### Computed effective hole mass, effective electron mass and band gap of crystals that contain antimony

This table lists the effective hole mass, effective electron mass and band gap of 6 crystals that contain antimony, as calculated with PBE+D3 in GPAW. Relaxation of the structures had been done with r2SCAN in advance. Unlike the other columns, the mean atomic mass comes directly from the formula.

| crystal | mean atomic mass (u) | hole mass (mₑ) | electron mass (mₑ) | band gap (eV) |
|---|---|---|---|---|
| Al5Ga3Sb2As6 (Cm) | 64.82 | 0.155 | 0.075 | 0.732 |
| Al8In2Sb5P5 (Cm) | 60.46 | 0.320 | 0.375 | 0.530 |
| Al5Ga3Sb8 (Cm) | 82.38 | 0.106 | 0.052 | 0.502 |
| Na3Sb (P6_3/mmc) | 47.68 | 0.196 | 0.069 | 0.455 |
| Al5Ga3Sb7As (P1) | 79.46 | 0.096 | 0.042 | 0.350 |
| Al5Ga3Sb3As5 (Cm) | 67.75 | 0.125 | 0.048 | 0.320 |

- Effective electron mass and effective hole mass tend to rise together here: a larger effective hole mass mostly comes with a larger effective electron mass.
- Against the tendency, Na3Sb has a larger effective hole mass than Al5Ga3Sb2As6 (0.196 mₑ against 0.155 mₑ) and still an effective electron mass that is smaller, 0.069 mₑ against 0.075 mₑ.
- The largest effective hole mass in the table belongs to Al8In2Sb5P5 (0.320 mₑ), the smallest to Al5Ga3Sb7As (0.096 mₑ).
- Of the crystals in the table, 3 contain arsenic. Their mean effective hole mass is 0.125 mₑ, while the remaining ones average 0.207 mₑ.

As is usual for PBE+D3, the band gaps here are likely smaller than measured ones. It remains open from these calculations whether each crystal can be made. Several of them exist only on paper.